Calculated density, formation energy, volume per atom and band gap of crystals that contain oxygen

The density, formation energy, volume per atom and band gap shown here for 11 crystals that contain oxygen come from PBEsol calculations run in the unnamed plane-wave code.

```
crystal     structure  density (g/cm³)  formation energy (eV/atom)  volume per atom (Å³)  band gap (eV)
In2CdSiO6       P-6m2            6.113                     −1.5694                  12.7          0.000
Ba2Nb3PbO9     P4/mmm            7.471                     −2.6575                  13.4          0.000
SrMnOsO4         I4mm            7.463                     −1.4170                  12.6          0.000
Bi4AsIO4         C2/m            9.365                     −0.9105                  19.5          0.000
Ba3Bi2O6       I4/mmm            7.375                     −2.0671                  19.0          0.333
LaBiTeO2         I4mm            8.166                     −1.9792                  20.6          0.849
GaInO3           Pnma            7.311                     −1.7417                  10.6          1.773
Hf2SiSnO8       I-4m2            7.337                     −2.7844                  11.9          3.478
ScInSi2O7          C2            4.212                     −2.7778                  11.8          3.610
BaSrZrHfO6     P4_2/m            6.974                     −3.3889                  14.1          3.624
BeSO4             I-4            2.449                     −1.9286                  11.9          6.999
```

The volume per atom ranges from 10.6 Å³ for GaInO3 up to 20.6 Å³ for LaBiTeO2. There is a general tendency here: the density is mostly higher where the volume per atom is larger.

BaSrZrHfO6 doesn't follow this tendency: its volume per atom is larger than that of SrMnOsO4 (14.1 Å³ against 12.6 Å³), yet its density is lower (6.974 g/cm³ against 7.463 g/cm³). Density here is simply mean atomic mass divided by volume per atom. If the mass is in u and the volume in Å³, the factor 1.6605 turns this into g/cm³. Hf2SiSnO8 and ScInSi2O7 have nearly the same volume per atom (11.9 Å³ and 11.8 Å³), but clearly different values of density: 7.337 g/cm³ and 4.212 g/cm³. The 3 crystals that contain bismuth have a mean volume per atom of 19.7 Å³, the others one of 12.4 Å³.

Band gaps from PBEsol tend to be smaller than those found by measurement. Some of these crystals exist only on paper, and calculations of this kind can't say whether all of them can be made.